The table lists the minimum direct gaps of 11 crystals that contain aluminium, calculated with G0W0@PBEsol in VASP 6.6.1. Structures come from an earlier relaxation with PBEsol. The mean atomic mass is not a calculated result but follows from the formula.

| crystal | mean atomic mass (u) | minimum direct gap (eV) |
|---|---|---|
| Ga3AlAs4 (P-43m) | 66.98 | 1.562 |
| Ga3AlAs4 (P-4m2) | 66.98 | 1.500 |
| Ti2AlTlS6 (Pmm2) | 51.95 | 2.288 |
| Al2InAsP2 (Imm2) | 50.94 | 1.803 |
| AlB3As4 (P-43m) | 44.89 | 1.333 |
| Al3As2P (P3m1) | 43.63 | 2.975 |
| Al2GaInN4 (Pm) | 36.82 | 2.789 |
| YScAl2N4 (C2/m) | 30.48 | 2.818 |
| Al2GaN3 (P3m1) | 27.62 | 4.367 |
| SrLiAlF6 (P312) | 26.17 | 11.642 |
| ScAlO3 (P6_3/mmc) | 23.99 | 5.037 |

SrLiAlF6 has the largest minimum direct gap (11.642 eV), while AlB3As4 has the smallest minimum direct gap (1.333 eV). As a tendency, a higher mean atomic mass goes with a smaller minimum direct gap. For Ga3AlAs4 (P-43m) and AlB3As4 the order is different: Ga3AlAs4 (P-43m) has the higher mean atomic mass (66.98 u versus 44.89 u), while its minimum direct gap (1.562 eV) is larger than that of AlB3As4 (1.333 eV).